Below are 11 crystals of two elements with their densities of states near the Fermi level. The values come from calculations with r2SCAN, run in VASP. All calculations start from structures relaxed with r2SCAN+D3(BJ). The mean atomic mass is not a calculated result. It follows from the formula.

| crystal | mean atomic mass (u) | DOS within 0.2 eV of the Fermi level (states/eV per atom) |
|---|---|---|
| BiI (zinc blende) | 168 | 1.2 |
| PtTe (R-3m) | 161 | 0.4 |
| SnTe2 (CdI2 type) | 125 | 0.5 |
| PtSe2 (CdI2 type) | 118 | 0.2 |
| TaSe2 (P6_3/mmc) | 113 | 0.8 |
| HgF (zinc blende) | 110 | 0.4 |
| LaCl (R-3m) | 87 | 1.6 |
| NbSe2 (P6_3/mmc) | 84 | 0.9 |
| V2Se (P4/nmm) | 60 | 0.8 |
| GeS2 (P6_3/mmc) | 46 | 0.4 |
| NiS2 (P6_3mc) | 41 | 0.3 |

The density of states near the Fermi level ranges from 0.2 states/eV per atom for PtSe2 to 1.6 states/eV per atom for LaCl. No clear link between density of states near the Fermi level and mean atomic mass appears in these data.